The table below lists the outward shift of the neighbours, gap between filled and empty levels and defect formation energy of 12 point defects in crystals that contain aluminium, calculated with PBE in the unnamed plane-wave code.

```
crystal	crystal structure	defect	mean outward shift of neighbours (Å)	gap between filled and empty levels (eV)	defect formation energy (eV)
GaAlP2	R3m	Al vacancy, cell of 27 atoms	0.019	0.000	2.9
Al5GaAs6	Pmm2	As vacancy (site 2 of 4), cell of 23 atoms	-0.217	0.000	3.7
Al2GaInO6	R3	In vacancy, cell of 39 atoms	0.091	0.000	7.5
ZnAlInO4	R3m	Al vacancy, cell of 48 atoms	0.307	0.000	10.5
TaNbAl2Pb4O12	I4/mmm	O vacancy (next to 1 Al and 1 Nb), cell of 39 atoms	0.181	0.000	5.0
Sc2AlInN4	Cm	Sc-on-Al antisite, cell of 32 atoms	0.080	1.262	-1.8
Lu4NbAlO10	Cc	O vacancy (site 5 of 10), cell of 31 atoms	0.093	1.286	5.9
Al3As2P	P3m1	P-on-As antisite (site 1 of 2), cell of 54 atoms	-0.060	1.438	-0.3
Al3Ga2InN6	P3m1	Al-on-In antisite, cell of 48 atoms	-0.195	1.771	-3.6
Sc2Al2InN5	Cm	In-on-Al antisite (6-fold site), cell of 30 atoms	0.153	1.821	3.2
ScAl3Ga2N6	C2/m	Sc-on-Ga antisite, cell of 36 atoms	0.043	2.430	-3.6
ScAl3O6	R3	Sc-on-Al antisite (site 1 of 3), cell of 40 atoms	0.118	4.857	-0.6
```

- In this set, a larger gap between filled and empty levels generally comes with a lower defect formation energy, although the relation is not strict.
- The rule does not hold for every pair. Although the O vacancy in Lu4NbAlO10 has the larger gap between filled and empty levels (1.286 eV, compared with 0.000 eV for the Al vacancy in GaAlP2), its defect formation energy of 5.9 eV is higher than the 2.9 eV of the Al vacancy in GaAlP2.
- Compare the Sc-on-Al antisite in Sc2AlInN4 (gap between filled and empty levels 1.262 eV, defect formation energy -1.8 eV) with the O vacancy in Lu4NbAlO10 (gap between filled and empty levels 1.286 eV, defect formation energy 5.9 eV). The gap between filled and empty levels nearly agrees, while the defect formation energy does not.
- Mean gap between filled and empty levels: 2.593 eV for the 4 crystals that contain scandium, 0.562 eV for all others.

We treat the defects as neutral, with energies for atoms exchanged with the pure elements.